Results for crystals that contain hafnium: formation energy and volume per atom

We calculated the formation energy and volume per atom of 11 crystals that contain hafnium with PBEsol, using VASP, and collected the results in this table. The mean atomic mass column comes straight from the chemical formula, not from the calculations.

```json
[
  {"crystal": "Y2HfO5", "structure": "Cmcm", "formation energy (eV/atom)": -3.67, "mean atomic mass (u)": 55, "volume per atom (Å³)": 15.21},
  {"crystal": "Zr2HfNbS8", "structure": "C222", "formation energy (eV/atom)": -1.31, "mean atomic mass (u)": 59, "volume per atom (Å³)": 21.34},
  {"crystal": "HfTiW2Mo2", "structure": "Imm2", "formation energy (eV/atom)": -0.06, "mean atomic mass (u)": 131, "volume per atom (Å³)": 17.21},
  {"crystal": "ZrHfSi2", "structure": "Pmm2", "formation energy (eV/atom)": -0.63, "mean atomic mass (u)": 81, "volume per atom (Å³)": 17.66},
  {"crystal": "CaSc2HfO6", "structure": "P4/mmm", "formation energy (eV/atom)": -2.90, "mean atomic mass (u)": 40, "volume per atom (Å³)": 12.21},
  {"crystal": "HfTaPt2Te8", "structure": "P2/m", "formation energy (eV/atom)": -0.34, "mean atomic mass (u)": 148, "volume per atom (Å³)": 26.73},
  {"crystal": "Hf2CN", "structure": "R-3m", "formation energy (eV/atom)": -1.57, "mean atomic mass (u)": 96, "volume per atom (Å³)": 11.79},
  {"crystal": "Hf2SiSnO8", "structure": "Immm", "formation energy (eV/atom)": -2.87, "mean atomic mass (u)": 53, "volume per atom (Å³)": 11.15},
  {"crystal": "ZrHfNb2Si4", "structure": "Pmm2", "formation energy (eV/atom)": -0.51, "mean atomic mass (u)": 71, "volume per atom (Å³)": 16.54},
  {"crystal": "Zr5HfN6", "structure": "P-6m2", "formation energy (eV/atom)": -1.93, "mean atomic mass (u)": 60, "volume per atom (Å³)": 11.73},
  {"crystal": "HfNiSi", "structure": "half-Heusler", "formation energy (eV/atom)": -0.86, "mean atomic mass (u)": 88, "volume per atom (Å³)": 15.60}
]
```

There is a general tendency here: the formation energy is mostly higher where the volume per atom is larger. Compare Y2HfO5 with Zr5HfN6. Although the volume per atom of Y2HfO5 is larger (15.21 Å³ against 11.73 Å³), its formation energy is lower, at -3.67 eV/atom against -1.93 eV/atom.